Crystals that contain tantalum compared by density, volume per atom, Poisson's ratio and bulk modulus

For 15 crystals that contain tantalum, the density, volume per atom, Poisson's ratio and bulk modulus given here were calculated with PET-OMat-S, using UPET.

| crystal | density (g/cm³) | volume per atom (Å³) | Poisson's ratio | bulk modulus (GPa) |
|---|---|---|---|---|
| Ta3NbSi2 (Fmm2) | 11.75 | 16.3 | 0.280 | 211 |
| Ta3NbW2C6 (P-62m) | 13.23 | 11.2 | 0.267 | 306 |
| HfTiTaAl9 (Fmm2) | 5.50 | 16.3 | 0.203 | 114 |
| Li2TaAsO6 (R-3) | 6.14 | 9.9 | 0.216 | 161 |
| Ta2MoC3 (C2/m) | 12.47 | 11.0 | 0.259 | 316 |
| TaNb5N6 (P-62m) | 9.26 | 10.9 | 0.272 | 328 |
| TaVCo2 (P4/mmm) | 11.11 | 13.1 | 0.343 | 190 |
| TaTe4 (P4/mcc) | 7.66 | 30.0 | 0.342 | 31 |
| Ta3VSi4 (Pmmm) | 9.57 | 15.3 | 0.344 | 168 |
| TaAlCoNi (P4mm) | 10.39 | 13.0 | 0.305 | 187 |
| Ta2NbWO8 (C2/m) | 8.60 | 12.3 | 0.329 | 198 |
| TaW2Mo2C5 (P-6m2) | 12.43 | 10.7 | 0.233 | 343 |
| Ta2Co3Ru3 (Pmmm) | 12.97 | 13.5 | 0.303 | 241 |
| TaNi6Si4 (P-6m2) | 8.13 | 12.0 | 0.331 | 194 |
| HfTaSi (Pnma) | 12.10 | 17.7 | 0.279 | 169 |

Of all entries, the bulk modulus is highest for TaW2Mo2C5 and lowest for TaTe4, the values being 343 GPa and 31 GPa respectively. For most pairs of crystals in the table, the one with the higher density also has the higher bulk modulus. HfTaSi and TaNb5N6 illustrate that the relation is not strict: HfTaSi has the higher density of the two (12.10 g/cm³ against 9.26 g/cm³), yet the lower bulk modulus (169 GPa against 328 GPa). Averaged over the 3 crystals that contain carbon, the bulk modulus is 322 GPa. For the others it is 183 GPa.